**Maximum shift of a host atom and defect formation energy of point defects in crystals that contain antimony**

This entry collects maximum shift of a host atom and defect formation energy for 18 point defects in crystals that contain antimony. None of the values is measured: I calculated all of them in VASP with rev-vdW-DF2.

```
crystal      crystal structure                                                       defect  max. shift of a host atom (Å)  defect formation energy (eV)
SbS                      P-3m1             S-on-Sb antisite (site 3 of 3), cell of 36 atoms                           0.10                        −0.869
GeBiSbTe4                  R3m                            Sb interstitial, cell of 29 atoms                           0.96                         2.368
GaGe2SbTe5                P3m1         Te vacancy (next to 3 Ga and 3 Ge), cell of 35 atoms                           0.17                         1.238
GeSb2Te4                   R3m                            Ge interstitial, cell of 29 atoms                           0.36                         1.653
GeSb4Te7                 P-3m1                   Te vacancy (site 1 of 4), cell of 35 atoms                           0.18                         1.538
Sb4Se3S3                    Pm          Sb vacancy (next to 3 S and 3 Se), cell of 39 atoms                           1.90                         2.445
SnSb2Te4                  R-3m                            Sn interstitial, cell of 29 atoms                           0.30                         1.795
GeBiSbSe4                    –                   Se-on-Ge antisite, sheet, cell of 28 atoms                           0.28                         1.025
GeBi2Sb2Te7               P3m1            Sb-on-Bi antisite (site 1 of 2), cell of 36 atoms                           0.07                         0.229
ScGe2SbTe5                P3m1                          Sc-on-Sb antisite, cell of 36 atoms                           0.27                        −2.544
BSbN2                     P3m1                             N interstitial, cell of 33 atoms                           1.38                         4.174
SnBiSbSe4                  R3m                                 Sn vacancy, cell of 27 atoms                           0.15                         2.049
Sb4Te2Se3S                  Cm            Te-on-Se antisite (site 1 of 3), cell of 30 atoms                           0.07                         0.301
GeSb2Se4                     –            Se vacancy (site 3 of 4), sheet, cell of 27 atoms                           0.33                         1.670
GaBSbN                     R3m                             H interstitial, cell of 29 atoms                           0.57                         0.616
Bi2Sb2Te5Se                 Pm  Te-on-Sb antisite (next to 1 Se and 5 Te), cell of 30 atoms                           0.11                         0.927
GeSb2Te3S                  R3m                                 Ge vacancy, cell of 27 atoms                           0.20                         1.261
AlBiSb2Te5                P3m1            Sb-on-Te antisite (site 4 of 5), cell of 36 atoms                           0.09                         0.221
```

A larger maximum shift of a host atom mostly goes with a higher defect formation energy in this table. The tendency does not hold for the H interstitial in GaBSbN and the Sn vacancy in SnBiSbSe4: with 0.57 Å the maximum shift of a host atom of the H interstitial in GaBSbN is larger than the 0.15 Å of the Sn vacancy in SnBiSbSe4, while the defect formation energy of the H interstitial in GaBSbN, 0.616 eV, is lower than that of the Sn vacancy in SnBiSbSe4, 2.049 eV. The Sc-on-Sb antisite in ScGe2SbTe5 and the Te-on-Sb antisite in Bi2Sb2Te5Se depart from the tendency as well. Although the Sc-on-Sb antisite in ScGe2SbTe5 has the larger maximum shift of a host atom of the two (0.27 Å versus 0.11 Å), its defect formation energy (−2.544 eV) is lower than that of the Te-on-Sb antisite in Bi2Sb2Te5Se (0.927 eV). The defects are neutral, and their energies are for atoms exchanged with the pure elements.